Overview of ionisation energy and band gap in films with (11-20) faces

All 11 films with (11-20) faces in the table were calculated in Quantum ESPRESSO with PBEsol, and the ionisation energy and band gap given are the resulting values.

| crystal | crystal structure | film | ionisation energy (eV) | band gap (eV) |
|---|---|---|---|---|
| Ag2IBr(11-20) | R3m | 4.5 Å | 5.494 | 2.041 |
| ScAlMgO4(11-20) | R3m | 8.1 Å | 5.692 | 3.665 |
| Hf2SN2(11-20) | P6_3/mmc | 3.6 Å | 5.501 | 1.083 |
| Cd2SeS(11-20) | R3m | 4.2 Å | 5.831 | 1.967 |
| GaAuTeSe(11-20) | R3m | 8.6 Å | 5.152 | 0.860 |
| Al2SbAs(11-20) | P3m1 | 6.3 Å | 5.112 | 0.520 |
| MgZn2S3(11-20) | R3m | 5.8 Å | 6.181 | 2.878 |
| Hg3Te2Se(11-20) | P3m1 | 6.8 Å | 5.003 | 0.673 |
| SrCuSb(11-20) | P6_3/mmc | 4.5 Å | 3.885 | 1.084 |
| SiGe3Sn2(11-20) | P3m1 | 4.2 Å, H-capped | 4.925 | 1.691 |
| Zn4Te2SeS(11-20) | P3m1 | 10.2 Å | 5.290 | 1.692 |

A higher ionisation energy tends to go with a larger band gap, although not in every case. Comparing GaAuTeSe(11-20) and SiGe3Sn2(11-20) shows an exception. The ionisation energy is higher for GaAuTeSe(11-20) (5.152 eV) than for SiGe3Sn2(11-20) (4.925 eV). The band gap, however, is smaller for GaAuTeSe(11-20) (0.860 eV) than for SiGe3Sn2(11-20) (1.691 eV).

Al2SbAs(11-20) and SrCuSb(11-20) go against the tendency as well. With 5.112 eV, Al2SbAs(11-20) has the higher ionisation energy (the figure for SrCuSb(11-20) is 3.885 eV), but at 0.520 eV its band gap is smaller than that of SrCuSb(11-20), 1.084 eV. The ionisation energy ranges from 3.885 eV for SrCuSb(11-20) up to 6.181 eV for MgZn2S3(11-20).